Project table of crystals of space group P4/nmm that contain vanadium with basal-plane product of resistivity and mean free path and lattice parameter a

Below are calculated basal-plane product of resistivity and mean free path and lattice parameter a for 12 crystals of space group P4/nmm that contain vanadium. The method throughout is PBEsol, and the code is the unnamed code.

| crystal | basal-plane product of resistivity and mean free path (×10⁻¹⁶ Ω m²) | a (Å) |
|---|---|---|
| VSiGe | 11.3 | 3.17 |
| TiVGe | 11.7 | 3.54 |
| VWN | 5.8 | 2.97 |
| TaVGe | 13.0 | 3.57 |
| ZrVN | 12.0 | 3.21 |
| TaV | 4.3 | 3.12 |
| V2Pd | 7.1 | 2.96 |
| TaVSi | 11.1 | 3.66 |
| TiVSi | 9.6 | 3.47 |
| TaVN | 8.8 | 3.04 |
| VAu | 7.7 | 3.17 |
| VPdSi | 7.6 | 3.35 |

There is a rough trend in the table: a larger lattice parameter a mostly comes with a larger basal-plane product of resistivity and mean free path. For TaVSi and ZrVN the rule breaks down. The lattice parameter a is 3.66 Å for TaVSi and 3.21 Å for ZrVN, while the basal-plane product of resistivity and mean free path is 11.1 ×10⁻¹⁶ Ω m² for TaVSi and 12.0 ×10⁻¹⁶ Ω m² for ZrVN, so the basal-plane product of resistivity and mean free path of TaVSi is smaller. The lattice parameter a ranges from 2.96 Å for V2Pd up to 3.66 Å for TaVSi.